# Crystals of space group R3m that contain carbon, calculated density and lattice parameter a

Calculated values of density and lattice parameter a for 7 crystals of space group R3m that contain carbon follow. Method: RPBE. Program: SIESTA 5.4.2. Mean atomic masses follow from the formulas, not from the calculations.

```
crystal	density (g/cm³)	mean atomic mass (u)	a (Å)
TiSi3C4	3.28	23	3.163
ZrSi3C4	3.82	28	3.220
GeSiC2	4.26	31	3.203
HfSi3C4	5.34	39	3.219
GeSnC2	5.79	54	3.473
GeSn6C9	5.83	56	3.350
ZrTaC	10.00	95	3.244
```

The lattice parameter a ranges from 3.163 Å for TiSi3C4 to 3.473 Å for GeSnC2. Crystals with a higher mean atomic mass mostly have a larger lattice parameter a.

The tendency fails for ZrTaC compared with GeSnC2: mean atomic mass 95 u against 54 u, yet lattice parameter a 3.244 Å against 3.473 Å, so its lattice parameter a is smaller despite its higher mean atomic mass. Down the group, the lattice parameter a changes without a steady direction: TiSi3C4 3.163 Å, ZrSi3C4 3.220 Å, HfSi3C4 3.219 Å. Averaged over the 4 crystals that contain silicon, the lattice parameter a is 3.201 Å. Over the others it is 3.356 Å.